### Density of states near the Fermi level and maximum atomic spin moment of single layers

The table lists the density of states near the Fermi level and maximum atomic spin moment of 7 single layers, calculated with LDA in FLEUR. These calculations used structures relaxed in advance with PBEsol.

```
crystal	DOS within 0.2 eV of the Fermi level (states/eV per atom)	max. spin moment of an atom (μB)
VWTe4	0.766	0.00
VO2	0.706	0.37
NiO	1.071	0.57
YVS6	0.371	0.65
MnS	0.882	0.99
CrSe2	1.006	2.13
AlFeCl2O2	0.738	2.98
```

In this table the maximum atomic spin moment and the density of states near the Fermi level show no clear relation. AlFeCl2O2 has the largest maximum atomic spin moment in the table, 2.98 μB. The smallest value, 0.00 μB, belongs to VWTe4. The mean maximum atomic spin moment is 0.34 μB for the 3 crystals that contain vanadium and 1.67 μB for the rest.